Listed here are 13 crystals of space group R3m with their volume per atom, formation energy and density. These are calculated values, obtained with PBEsol in CP2K, not measurements. The mean atomic mass is given from the formula of each crystal. No calculation of the structure enters it.

| crystal | volume per atom (Å³) | formation energy (eV/atom) | mean atomic mass (u) | density (g/cm³) |
|---|---|---|---|---|
| Si5C3 | 12.15 | 0.145 | 22.06 | 3.0 |
| InBSbN | 17.56 | 0.096 | 65.35 | 6.2 |
| GaSbAsP | 27.12 | 0.039 | 74.34 | 4.6 |
| GaInSb2 | 32.54 | -0.080 | 107.02 | 5.5 |
| Ga2In5N7 | 14.60 | -0.132 | 57.97 | 6.6 |
| AlInSbP | 27.74 | -0.191 | 73.63 | 4.4 |
| AlIn3As3P | 26.65 | -0.254 | 78.40 | 4.9 |
| KGeAsO | 32.43 | -0.289 | 50.66 | 2.6 |
| AlPN2 | 10.48 | -0.371 | 21.49 | 3.4 |
| Ti2AlN | 12.96 | -1.315 | 34.18 | 4.4 |
| HfNb2V2N5 | 9.88 | -1.385 | 53.62 | 9.0 |
| Ti2SiN | 12.11 | -1.387 | 34.46 | 4.7 |
| MgAlGa3CdO8 | 10.96 | -2.090 | 35.78 | 5.4 |

The volume per atom ranges from 9.88 Å³ for HfNb2V2N5 to 32.54 Å³ for GaInSb2. As a rule, crystals with a larger volume per atom also have a higher mean atomic mass, though the tendency is not strict. Compare Si5C3 with HfNb2V2N5: the volume per atom of Si5C3 is larger (12.15 Å³ against 9.88 Å³), while its mean atomic mass is lower (22.06 u against 53.62 u). This runs against the tendency. Of the crystals listed, 3 contain arsenic. Their mean volume per atom is 28.73 Å³, while that of the others is 16.10 Å³.